## Films that contain rhodium and their calculated surface energy, work function and density of states near the Fermi level

We calculated the surface energy, work function and density of states near the Fermi level of 14 films that contain rhodium with PBEsol as implemented in Quantum ESPRESSO, and the table that follows reports the values obtained.

| crystal | crystal structure | film | surface energy (J/m²) | work function (eV) | DOS within 0.2 eV of the Fermi level (states/eV per atom) |
|---|---|---|---|---|---|
| Rh3Te4(001) | C2/m | 11.9 Å | 1.186 | 4.76 | 0.7 |
| PtRhO4(010) | Cmmm | 6.4 Å | 1.122 | 6.60 | 0.7 |
| RhRu2(001) | C2/m | 18.4 Å | 2.829 | 5.07 | 1.1 |
| Zr2Rh(101) | I4/mcm | 10.5 Å | 1.939 | 3.83 | 1.3 |
| RhRu(001) | C2/m | 16.5 Å | 2.958 | 5.14 | 1.2 |
| TiRh(11-20) | WC type | 10.0 Å | 1.950 | 4.01 | 1.3 |
| Rh2Sn(100) | Pnma | 11.0 Å | 1.784 | 4.55 | 1.0 |
| PdRh(10-11) | R-3m | 7.0 Å | 2.212 | 5.10 | 1.8 |
| Li4RhH4(001) | I4/m | 8.1 Å | 0.721 | 3.11 | 0.2 |
| Al2CuRh(110) | P4/mmm | 4.2 Å | 1.673 | 4.82 | 0.6 |
| RhTe2(100) | Pnnm | 8.1 Å | 1.033 | 4.64 | 0.6 |
| RhPb2(101) | I4/mcm | 6.6 Å | 0.734 | 4.06 | 0.6 |
| Rh2P(111) | antifluorite | 9.5 Å | 1.851 | 4.62 | 0.4 |
| PtRh(10-10) | R-3m | 5.5 Å | 2.433 | 5.28 | 1.8 |

A general tendency emerges from the data, in that a higher density of states near the Fermi level is usually found in crystals with a higher surface energy. An exception to the trend appears when Rh2P(111) is compared with PtRhO4(010). The surface energy of Rh2P(111), 1.851 J/m², is higher than that of PtRhO4(010), 1.122 J/m², and still its density of states near the Fermi level is lower, 0.4 states/eV per atom against 0.7 states/eV per atom. The same kind of deviation also occurs for RhRu(001) relative to PdRh(10-11), where a higher surface energy (2.958 J/m² versus 2.212 J/m²) is accompanied by a density of states near the Fermi level that is lower (1.2 states/eV per atom versus 1.8 states/eV per atom).